Table of density and minimum direct gap for crystals that contain sulfur

The table below lists the density and minimum direct gap of 11 crystals that contain sulfur, which we calculate with LDA in GPAW. We take the mean atomic mass from the formula, not from the calculations.

```
crystal   structure  density (g/cm³)  mean atomic mass (u)  minimum direct gap (eV)
Zn2TeS          R3m              5.4                  72.6                    0.285
CaMoS4       I4_1/a              3.3                  44.0                    0.335
Ge5Te4S          Cm              6.3                  90.6                    0.410
Cd2SeS          R3m              5.5                  84.0                    0.533
Zn2Al2S5      P-3m1              3.8                  38.3                    0.657
MgHgS2         P3m1              5.2                  72.3                    0.764
VCu3S4        P-43m              4.2                  46.2                    1.434
OsAsS        P2_1/c             10.4                  99.1                    1.479
Zn2SeS        P-4m2              5.0                  60.4                    1.603
MoSeS         P-3m1              6.3                  69.0                    1.636
Cs2ZnS2        Ibam              4.5                  79.1                    2.838
```

For minimum direct gap, the values run between 0.285 eV for Zn2TeS and 2.838 eV for Cs2ZnS2. Sorting by minimum direct gap does not bring the density values into any clear order.